Calculated values of volume per atom, formation energy and minimum direct gap for 8 crystals that contain sodium follow. Method: PBEsol, program: VASP.

```
crystal	structure	volume per atom (Å³)	formation energy (eV/atom)	minimum direct gap (eV)
NaTaO3	R-3	12.91	-2.70	4.7
NaLaHf2O6	I-42m	13.07	-3.36	4.1
Na2TaNbO6	Amm2	16.61	-2.48	3.7
Na6LiAgS4	C2/m	22.78	-0.96	2.6
NaLaS2	I4_1/amd	24.76	-1.86	2.3
CsNaH2	R-3m	21.29	-0.12	2.2
NaPbI3	cubic perovskite	47.68	-0.85	1.1
Na2Sb2TeSe3	Pm	26.68	-0.57	1.0
```

- NaTaO3 has the largest minimum direct gap in the table, 4.7 eV, and Na2Sb2TeSe3 the smallest, 1.0 eV.
- A larger minimum direct gap tends to go with a smaller volume per atom in this set.
- Na6LiAgS4 and CsNaH2 go against this: Na6LiAgS4 has the larger minimum direct gap (2.6 eV against 2.2 eV), yet its volume per atom is larger, 22.78 Å³ against 21.29 Å³.
- For the remaining entries the mean minimum direct gap is 1.8 eV, against 4.2 eV for the 3 that contain oxygen.